Listed: minimum direct gap and Debye temperature of 6 crystals of space group P4/mmm that contain oxygen. All values were calculated with LDA in SIESTA.

```
crystal    minimum direct gap (eV)  elastic Debye temperature (K)
GaPb2SbO6                    0.445                            467
InSb2BrO4                    1.500                            351
ScTaPb2O6                    1.814                            439
Ba2ZrSnO6                    2.451                            537
Mg2ZnCdO4                    2.541                            605
Mg3ZnO4                      3.809                            816
```

Of all entries, the Debye temperature is highest for Mg3ZnO4, at 816 K, and lowest for InSb2BrO4, at 351 K. The Debye temperature and the minimum direct gap tend to increase together. GaPb2SbO6 and InSb2BrO4 run against this. GaPb2SbO6 has the higher Debye temperature (467 K against 351 K), but its minimum direct gap, 0.445 eV, is smaller than the 1.500 eV of InSb2BrO4.